Calculated values of the mean nearest-neighbour distance and band gap for 16 crystals of space group P-4m2 are summarized below. The calculations used LDA as implemented in CP2K. The column for the mean atomic mass is derived from the formula rather than from the calculations.

| crystal | mean nearest-neighbour distance (Å) | mean atomic mass (u) | band gap (eV) |
|---|---|---|---|
| SiSn3 | 2.636 | 96.1 | 0.00 |
| In2CuAgS4 | 2.393 | 66.2 | 0.00 |
| In4Sb3As | 2.740 | 112.4 | 0.00 |
| ZnSnSb2 | 2.648 | 106.9 | 0.00 |
| Zr2CuAgSi4 | 2.593 | 58.3 | 0.00 |
| InBAs2 | 2.255 | 68.9 | 0.00 |
| Ni2NCl | 1.934 | 41.7 | 0.00 |
| GaCuSe2 | 2.376 | 72.8 | 0.00 |
| KYCdN2 | 2.420 | 53.7 | 0.20 |
| Cd3HgTe4 | 2.794 | 131.0 | 0.30 |
| CsKMgTe2 | 3.155 | 90.3 | 1.14 |
| MgMn3Te4 | 2.664 | 87.4 | 1.31 |
| MgMn3Se4 | 2.463 | 63.1 | 1.33 |
| Zn6SeS5 | 2.312 | 52.6 | 1.82 |
| Mg4Te3Se | 2.706 | 69.9 | 2.01 |
| Mg2SeS | 2.482 | 39.9 | 2.53 |

Of all entries, CsKMgTe2 shows the largest mean nearest-neighbour distance and Ni2NCl the smallest, at 3.155 Å and 1.934 Å respectively. Crystals with a larger mean nearest-neighbour distance tend to have a higher mean atomic mass as well, although the trend is not strict. An example that departs from the trend is Mg2SeS. Its mean nearest-neighbour distance of 2.482 Å lies above the 2.255 Å of InBAs2, yet its mean atomic mass is lower: 39.9 u against 68.9 u. In4Sb3As and Mg4Te3Se have nearly the same mean nearest-neighbour distance, 2.740 Å and 2.706 Å, but clearly different mean atomic masses, 112.4 u and 69.9 u. Calculations of this kind do not show whether all of these crystals can be made, and some of them exist only on paper.